This table collects calculated values for 11 crystals of space group C2/m that contain germanium. The properties shown are band gap, density, volume per atom and formation energy, and every value comes from LDA calculations in SIESTA 5.4.2.

| crystal | band gap (eV) | density (g/cm³) | volume per atom (Å³) | formation energy (eV/atom) |
|---|---|---|---|---|
| GeSnBi4Te8 | 0.32 | 7.60 | 32.0 | -0.216 |
| Ge4Te3Se | 0.22 | 6.35 | 24.6 | -0.151 |
| Ge4TeSeS2 | 0.00 | 5.47 | 21.3 | -0.322 |
| Ge7C | 0.00 | 5.51 | 19.6 | 0.295 |
| Ta6WGe7 | 0.00 | 12.42 | 17.0 | 0.038 |
| In2Ge2O7 | 1.93 | 5.74 | 12.8 | -1.841 |
| Zn2GeSnO6 | 1.58 | 6.22 | 11.2 | -1.838 |
| ZnGeO3 | 1.77 | 6.11 | 10.1 | -1.847 |
| MgGeO3 | 2.48 | 4.81 | 10.0 | -2.455 |
| Si6GeSnO16 | 3.41 | 5.07 | 8.4 | -2.858 |
| Si3GeO8 | 3.80 | 4.88 | 8.1 | -2.837 |

Comparing any two crystals in the table, the one with the larger band gap will usually have the lower formation energy. This is a general pattern rather than a rule without exceptions. Ge4Te3Se does not follow this pattern. Its band gap of 0.22 eV is larger than the 0.00 eV of Ge4TeSeS2, yet its formation energy, -0.151 eV/atom, is higher than that of Ge4TeSeS2 (-0.322 eV/atom). If we pick out the 6 crystals that contain oxygen, their mean band gap comes to 2.50 eV. The others have a mean band gap of 0.11 eV. Keep in mind that LDA usually gives band gaps that are smaller than measured band gaps. It is good to know that volumes from LDA tend to be slightly smaller than measured values. As a result, the densities come out slightly too high.